The table lists mean nearest-neighbour distance, lattice parameter c and formation energy for 11 crystals of the WC type. All values were calculated with WC in SIESTA.

```
crystal  mean nearest-neighbour distance (Å)   c (Å)  formation energy (eV/atom)
YN                                     2.444  3.0262                      -1.623
MoP                                    2.449  3.1855                      -0.734
LiPd                                   2.610  4.1475                      -0.418
TaAl                                   2.852  4.6097                      -0.172
AgAu                                   2.889  4.7460                      -0.030
FeNi                                   2.478  4.0772                       0.009
NiCu                                   2.470  4.0936                       0.032
NiMo                                   2.625  4.2492                       0.143
CoCu                                   2.460  4.1750                       0.157
BP                                     2.185  2.6537                       0.745
SiC                                    2.095  2.5670                       0.991
```

A tendency is seen: as the mean nearest-neighbour distance rises, the lattice parameter c mostly rises with it. Compare FeNi (mean nearest-neighbour distance 2.478 Å, lattice parameter c 4.0772 Å) with CoCu (mean nearest-neighbour distance 2.460 Å, lattice parameter c 4.1750 Å). FeNi has the larger mean nearest-neighbour distance, yet the smaller lattice parameter c.